Computed effective electron mass, shear modulus and effective hole mass for a set of crystals that contain antimony

Listed below are 11 crystals that contain antimony with their effective electron mass, shear modulus and effective hole mass, calculated in Quantum ESPRESSO at the PBEsol level.

| crystal | electron mass (mₑ) | shear modulus (GPa) | hole mass (mₑ) |
|---|---|---|---|
| Al3GaSb4 (P-4m2) | 0.14 | 29.83 | 0.14 |
| Al4Sb3As (R3m) | 0.10 | 30.87 | 0.18 |
| Al4Sb2AsP (P-42m) | 0.16 | 34.79 | 0.21 |
| Al4SbAs3 (P3m1) | 0.14 | 34.95 | 0.26 |
| Sr4Sb2O (I4/mmm) | 0.20 | 30.15 | 0.26 |
| AlBSbP (P3m1) | 0.27 | 58.75 | 0.28 |
| HfIrSb (half-Heusler) | 0.20 | 75.49 | 0.28 |
| Al4SbAsP2 (Pmm2) | 0.27 | 39.24 | 0.36 |
| CuSbS2 (P3m1) | 0.22 | 30.70 | 0.40 |
| PbSbAsO6 (P312) | 0.36 | 49.24 | 0.64 |
| Nb4Fe4SbAs3 (P-43m) | 0.29 | 98.09 | 0.94 |

Of all entries, Nb4Fe4SbAs3 has the highest shear modulus (98.09 GPa) and Al3GaSb4 the lowest shear modulus (29.83 GPa). In most cases, a larger effective hole mass goes with a higher shear modulus. Compared with Al4SbAs3, CuSbS2 has a larger effective hole mass (0.40 mₑ against 0.26 mₑ) but a shear modulus that is lower (30.70 GPa against 34.95 GPa). This pair runs against the tendency.